**Formation energy and maximum atomic spin moment of crystals that contain manganese: calculated values**

Calculations with PBEsol in VASP gave the formation energy and maximum atomic spin moment of 8 crystals that contain manganese, which the table reports.

| crystal | structure | formation energy (eV/atom) | max. spin moment of an atom (μB) |
|---|---|---|---|
| MnAs2O6 | P-31m | −1.376 | 4.485 |
| Mn2SO3 | Pmc2_1 | −1.342 | 2.815 |
| ZrMn6Al3As3 | P-6m2 | −0.361 | 1.990 |
| MnPt | CsCl type | −0.205 | 3.840 |
| MnPd9Pt2 | P-3m1 | −0.082 | 3.928 |
| CaMgMn2Bi4 | Pmm2 | −0.071 | 3.527 |
| Mn2CoSb | F-43m | 0.021 | 2.931 |
| MnInCdCu | P4mm | 0.173 | 3.272 |

The table shows no clear relation between the maximum atomic spin moment and the formation energy.